Computed values: maximum gap near the Fermi level, substitution energy and change in volume per atom of nitrogen-doped crystals

The table covers 12 nitrogen-doped crystals. Its columns give the maximum gap near the Fermi level, substitution energy and change in volume per atom, computed with PBEsol in VASP.

| crystal | crystal structure | defect | max. gap near the Fermi level (eV) | substitution energy (eV) | change in volume (%) |
|---|---|---|---|---|---|
| GeSiC2 | P-4m2 | N-doped, cell of 32 atoms | 1.119 | −0.48 | −0.622 |
| MgZnTe2 | P3m1 | N-doped, cell of 36 atoms | 1.388 | 1.32 | −4.993 |
| PtS | P4_2/mmc | N-doped, −1% biaxial strain in the (001) plane, cell of 32 atoms | 0.453 | 2.84 | −1.194 |
| NaLuS2 | R-3m | N-doped, cell of 28 atoms | 2.219 | 3.25 | −2.258 |
| C | diamond | N-doped, +0.5% biaxial strain in the (111) plane, cell of 32 atoms | 3.397 | 4.04 | 0.073 |
| MgZn5O6 | P3m1 | N-doped, cell of 36 atoms | 0.751 | 4.40 | −0.111 |
| SnO2 | P4_2/mnm | N-doped, −0.8% biaxial strain in the (001) plane, cell of 24 atoms | 0.809 | 4.59 | 0.502 |
| GaInO3 | R32 | N-doped, cell of 40 atoms | 0.526 | 4.67 | 0.414 |
| SiBi12O20 | I23 | N-doped, cell of 33 atoms | 2.065 | 4.72 | 0.733 |
| Ga3InCd2O8 | R-3m | N-doped, cell of 28 atoms | 0.740 | 4.87 | 0.307 |
| TiO2 | P4_2/mnm | N-doped, cell of 24 atoms | 1.212 | 4.98 | 0.673 |
| KLaTi2O6 | P4/mmm | N-doped, cell of 40 atoms | 1.408 | 5.42 | 0.562 |

- Compare the substitution energy with the change in volume per atom. In most cases the crystal whose substitution energy is higher also has the larger change in volume per atom.
- N-doped NaLuS2 and N-doped GeSiC2 break the pattern. With 3.25 eV against −0.48 eV, N-doped NaLuS2 has the higher substitution energy. Its change in volume per atom of −2.258 % is smaller than the −0.622 % of N-doped GeSiC2.
- For the 7 crystals that contain oxygen, the change in volume per atom averages 0.440 %. For all the others it averages −1.799 %.
- The change in volume per atom ranges from −4.993 % for N-doped MgZnTe2 to 0.733 % for N-doped SiBi12O20.

The defect energies are for neutral defects. Atoms added or removed come from, or go to, the pure elements.